**Table of density of states near the Fermi level and volume per atom, crystals of two elements**

The table lists density of states near the Fermi level and volume per atom for 10 crystals of two elements, calculated with MS2 in VASP 6.6.1. The mean atomic mass column comes from the chemical formula, not from the calculations.

```
crystal,structure,mean atomic mass (u),DOS within 0.2 eV of the Fermi level (states/eV per atom),volume per atom (Å³)
HfTi,Cmmm,113,1.8,19.2
ZrHf,Cmmm,135,1.5,21.9
Ta3Nb5,Pmmm,126,1.4,17.9
LaTe,rock salt,133,0.6,33.2
YIr2,cubic Laves,158,0.6,17.6
WMo2,P4/mmm,125,0.5,15.6
ZnSn3,P6_3/mmc,105,0.5,23.4
MgPd,CsCl type,65,0.4,15.6
HfN,zinc blende,96,0.3,14.4
TaN,wurtzite,97,0.2,12.8
```

As a rule, the density of states near the Fermi level is higher in crystals whose volume per atom is larger. The tendency does not hold for LaTe and HfTi. Despite a larger volume per atom (33.2 Å³ against 19.2 Å³), LaTe has a lower density of states near the Fermi level, 0.6 states/eV per atom against 1.8 states/eV per atom. Density of states near the Fermi level is highest for HfTi, at 1.8 states/eV per atom, and lowest for TaN, at 0.2 states/eV per atom.